Calculated net spin moment per atom and density of states near the Fermi level of films that contain nickel

Below are the net spin moment per atom and density of states near the Fermi level of 14 films that contain nickel, all calculated in SIESTA at the PW91 level. Before these calculations, the structures were relaxed using PBEsol.

| crystal | crystal structure | film | net moment per atom (μB) | DOS within 0.2 eV of the Fermi level (states/eV per atom) |
|---|---|---|---|---|
| MnCoNi2B2(110) | Fmm2 | 7.2 Å | 0.6 | 0.72 |
| FeNi(101) | P4/mmm | 10.1 Å | 1.7 | 0.83 |
| Fe2Ni2AsP(11-20) | R-3m | 5.6 Å | 0.5 | 0.85 |
| Ni2Cu3(001) | C2/m | 15.9 Å | 0.1 | 0.88 |
| FeCoNi2(110) | Pmmm | 4.0 Å | 1.5 | 1.01 |
| NiCu(10-10) | R-3m | 5.7 Å | 0.2 | 1.04 |
| FeCo3Ni3Pd2(11-20) | – | 8 Å, Fe at the surface | 1.3 | 1.14 |
| MnNi3(111) | Cu3Au type | 6.1 Å | 1.4 | 1.14 |
| FeNi3(100) | Pmmn | 6.0 Å | 1.2 | 1.15 |
| CoNiPd(11-20) | – | 8 Å, Pd at the surface | 1.0 | 1.16 |
| CoNiPt2(110) | Pmmm | 8.6 Å | 0.9 | 1.17 |
| Co3Ni3Pd2Pt(11-20) | – | 8 Å, Pt at the surface | 1.0 | 1.22 |
| InCo3Ni3Pd2(11-20) | – | 8 Å, In at the surface | 0.8 | 1.22 |
| NiPd(10-10) | R-3m | 3.8 Å | 0.6 | 1.65 |

In this table, net spin moment per atom and density of states near the Fermi level show no clear relation. The largest net spin moment per atom belongs to FeNi(101) (1.7 μB), the smallest to Ni2Cu3(001) (0.1 μB).